We calculated the gap between filled and empty levels and maximum atomic spin moment of 12 point defects in crystals that contain silicon with PBEsol, using Quantum ESPRESSO, and the results are collected in the following table.

| crystal | crystal structure | defect | gap between filled and empty levels (eV) | max. spin moment of an atom (μB) |
|---|---|---|---|---|
| ZrSiO4 | I4_1/a | V-doped, cell of 24 atoms | 0.51 | 0.9 |
| SiGeO4 | P2_1 | Ge vacancy, cell of 23 atoms | 1.13 | 0.8 |
| Si2GeO6 | C2 | 4.17% N | 0.98 | 0.5 |
| Hf2SiGeO8 | I-4m2 | 3.12% N | 0.75 | 0.5 |
| SiO2 | P1 | 12.5% N | 0.57 | 0.5 |
| SiGe3O8 | P2 | Ge vacancy (site 2 of 3), cell of 23 atoms | 0.00 | 0.4 |
| Si3N4 | P6_3/m | close pair of C dopants, cell of 28 atoms | 0.28 | 0.4 |
| HfSiO4 | I4_1/amd | Ir-doped, cell of 48 atoms | 0.46 | 0.4 |
| TiSiO4 | F-43m | 25% Ta | 0.00 | 0.2 |
| Si4GeSnN8 | P1 | Ga-doped, cell of 28 atoms | 0.00 | 0.1 |
| Si2SnO6 | C2 | In-doped, cell of 36 atoms | 0.00 | 0.1 |
| Si9Ge | R3m | Si vacancy (site 9 of 9), cell of 29 atoms | 0.00 | 0.0 |

- The gap between filled and empty levels tends to be larger where the maximum atomic spin moment is larger, although the trend is not strict.
- An exception is V-doped ZrSiO4: its maximum atomic spin moment (0.9 μB) is larger than that of Si2GeO6 with 4.17% N (0.5 μB), yet its gap between filled and empty levels (0.51 eV) is smaller than that of Si2GeO6 with 4.17% N (0.98 eV).
- The 9 crystals that contain oxygen have a mean gap between filled and empty levels of 0.49 eV, compared with 0.09 eV for the remainder.